The table below lists the density of states near the Fermi level, change in volume per atom and maximum atomic spin moment of 18 point defects in crystals that contain nickel, calculated with PBEsol in the unnamed plane-wave code.

| crystal | crystal structure | defect | DOS within 0.4 eV of the Fermi level (states/eV per atom) | change in volume (%) | max. spin moment of an atom (μB) |
|---|---|---|---|---|---|
| Ni3Pt | Cu3Au type | Fe-doped, cell of 32 atoms | 1.47 | 0.23 | 2.9 |
| Cd2Co3Ni3N2 | Pmmm | 25% O | 0.85 | 1.07 | 1.0 |
| ZnFe2Ni3 | P4/mmm | 16.7% Pt | 0.71 | 4.74 | 2.7 |
| CoNiPt2 | Cmmm | 12.5% Fe | 1.25 | 0.21 | 3.0 |
| FeCoNi | P3m1 | Pt-doped, cell of 27 atoms | 1.20 | 1.77 | 2.4 |
| Fe3Ni8Pt | Pmmm | 3.12% Co | 0.86 | 0.05 | 2.9 |
| Co5Ni4 | I4/mmm | Fe-doped, cell of 27 atoms | 1.10 | 0.31 | 2.6 |
| Fe3Co10Ni | P3m1 | 16.7% Cr | 1.20 | -0.20 | 2.1 |
| FeNi3 | Cu3Au type | 11.1% Mo | 0.91 | 1.17 | 2.9 |
| Al4CoNiPt2 | Amm2 | 25% Cu, +1.5% biaxial strain in the (001) plane | 0.45 | -1.16 | 0.3 |
| Fe3Co4Ni5 | Amm2 | Ru-doped, cell of 24 atoms | 0.99 | 1.26 | 2.7 |
| CoNi4Ru3 | P2/m | Pt-doped, cell of 32 atoms | 1.42 | 1.51 | 1.8 |
| MnFe3Ni12 | P4/mmm | 8.33% Co | 0.91 | -0.30 | 2.9 |
| FeNi2Ge | P4/mmm | 12.5% Bi | 0.90 | 2.75 | 2.1 |
| Fe5Co2Ni2Pt | P4mm | 5% Au | 0.92 | 1.27 | 2.8 |
| Ti3Ni13 | P-6m2 | Fe-doped, cell of 48 atoms | 1.06 | 0.16 | 1.9 |
| CrNiSe2 | P-3m1 | S-doped, cell of 36 atoms | 0.62 | -0.62 | 2.6 |
| NiPt3 | Cu3Au type | Ru-doped, cell of 32 atoms | 1.44 | 0.58 | 0.8 |

No clear relation between maximum atomic spin moment and density of states near the Fermi level shows up in this table.